For 6 crystals of space group Fddd we compute the lattice parameter a, density and density of states near the Fermi level with AM05, using SIESTA 5.4.2, and collect the results in the table below. The column of mean atomic masses follows from the formulas and owes nothing to the calculations.

```
crystal,a (Å),density (g/cm³),DOS within 0.2 eV of the Fermi level (states/eV per atom),mean atomic mass (u)
TiSi2,4.7544,4.2,0.361,34.7
Si2Ge,5.1104,4.5,0.417,42.9
VSi2,4.5060,4.8,0.486,35.7
NbSi2,4.7630,5.8,0.333,49.7
HfSi2,4.9902,8.3,0.300,78.2
WSi2,4.5540,10.0,0.299,80.0
```

For the lattice parameter a, Si2Ge marks the upper end of the table at 5.1104 Å, and VSi2 marks the lower end at 4.5060 Å. We find no clear connection between the lattice parameter a and the density of these crystals.